**Sheets that contain antimony: minimum direct gap and ionisation energy**

We calculated the minimum direct gap and ionisation energy of 10 sheets that contain antimony. The method was PBEsol+D3, and the program was GPAW. The atomic positions and cells had been relaxed with PBE+D3(BJ) before these runs.

```
crystal                       form  minimum direct gap (eV)  ionisation energy (eV)
Sb2Te3                    3 layers                     0.28                     4.5
Sb2Te2Se                  2 layers                     0.45                     4.6
Bi3SbTe6                  2 layers                     0.55                     4.8
BiSbTe2Se  turned 180°, Te over Sb                     0.57                     4.8
BiSbTeSe2  turned 180°, Se over Te                     0.60                     5.3
Sb2Se3                single layer                     0.83                     5.0
Sb2S3                     2 layers                     0.93                     5.8
Bi2Sb4Te9             single layer                     1.01                     4.9
BiSbS3                single layer                     1.35                     6.1
BiSbI6                    2 layers                     2.19                     5.9
```

The table shows a trend. When the minimum direct gap is larger, the ionisation energy is mostly higher too. BiSbTeSe2 and Bi2Sb4Te9 are a counterexample. With 1.01 eV against 0.60 eV, Bi2Sb4Te9 has the larger minimum direct gap. But its ionisation energy is lower: 4.9 eV, against 5.3 eV for BiSbTeSe2. The mean ionisation energy is 4.8 eV for the 6 crystals that contain tellurium, and 5.7 eV for the rest.